**A table of maximum shift of a host atom and outward shift of the neighbours for point defects in crystals that contain silicon**

We calculated the maximum shift of a host atom and outward shift of the neighbours of 11 point defects in crystals that contain silicon with SevenNet-0, using SevenNet, and list them in the table.

| crystal | crystal structure | defect | max. shift of a host atom (Å) | mean outward shift of neighbours (Å) |
|---|---|---|---|---|
| Si5Sn | P-1 | Si vacancy (site 1 of 5), cell of 23 atoms | 0.79 | 0.33 |
| SiSn3 | P-4m2 | Si vacancy, cell of 31 atoms | 0.42 | −0.37 |
| Si14GeSn | P-4m2 | Sn-on-Si antisite (site 1 of 4), cell of 32 atoms | 0.19 | 0.17 |
| Si | diamond | Si vacancy, cell of 31 atoms | 0.16 | −0.16 |
| Si2GeO6 | C2 | Si-on-Ge antisite, cell of 36 atoms | 0.15 | −0.12 |
| SiC | zinc blende | Si vacancy, cell of 31 atoms | 0.15 | 0.15 |
| Ti2NbSi2 | P4/mbm | Nb vacancy, cell of 29 atoms | 0.15 | 0.01 |
| Si2GeN4 | Pm | N vacancy (site 3 of 8), cell of 27 atoms | 0.14 | −0.09 |
| Si3N4 | P31c | N vacancy (site 1 of 4), cell of 27 atoms | 0.13 | −0.11 |
| TiSi2 | Fddd | Si-on-Ti antisite, cell of 36 atoms | 0.09 | 0.05 |
| SiGeO4 | Pnc2 | Si-on-Ge antisite, cell of 24 atoms | 0.08 | −0.07 |

For these crystals, there is no evident connection between the maximum shift of a host atom and the outward shift of the neighbours.